This table covers 14 crystals that contain niobium. For each crystal it gives the density, mean nearest-neighbour distance and formation energy. The values come from calculations with PBEsol in the unnamed code.

```
crystal	structure	density (g/cm³)	mean nearest-neighbour distance (Å)	formation energy (eV/atom)
Nb6PbS16	Amm2	4.19	2.38	-0.68
SrCa5Nb2O8	I4/mmm	4.89	2.31	-2.48
TiNb3O8	Cmmm	5.54	2.00	-2.72
Sr4NbRhO8	C2/m	5.75	2.11	-2.60
NbMo2CN2	I4mm	8.49	2.08	-0.45
NbVIr2O8	Pmmm	8.51	1.96	-1.69
NbRuN2	P-3m1	8.93	2.11	-0.18
TaNb5CN5	P3m1	9.49	2.18	-1.07
NbMo	P4/mmm	9.61	2.75	-0.07
TaNb5Fe7	R3m	9.81	2.53	-0.18
NbRuMo	P3m1	10.44	2.69	0.05
TaNb2N3	R32	10.63	2.21	-1.33
Ta8Nb2Ge5	C2/m	12.47	2.62	0.04
Ta2NbMo3	P4/mmm	12.61	2.77	-0.17
```

Ta2NbMo3 has the largest mean nearest-neighbour distance, with 2.77 Å. NbVIr2O8 has the smallest, with 1.96 Å. As a rule, a larger mean nearest-neighbour distance goes with a higher formation energy in this table.

The tendency does not hold for SrCa5Nb2O8 and NbMo2CN2. The mean nearest-neighbour distance of SrCa5Nb2O8 is 2.31 Å, that of NbMo2CN2 is 2.08 Å. The formation energy of SrCa5Nb2O8 is −2.48 eV/atom, that of NbMo2CN2 is −0.45 eV/atom, so it is lower for SrCa5Nb2O8. Nb6PbS16 and NbRuN2 also depart from the tendency: Nb6PbS16 has the larger mean nearest-neighbour distance (2.38 Å against 2.11 Å), yet its formation energy is lower (−0.68 eV/atom against −0.18 eV/atom). Sr4NbRhO8 (2.11 Å) and NbMo2CN2 (2.08 Å) are close in mean nearest-neighbour distance. In formation energy they are far apart, at −2.60 eV/atom and −0.45 eV/atom.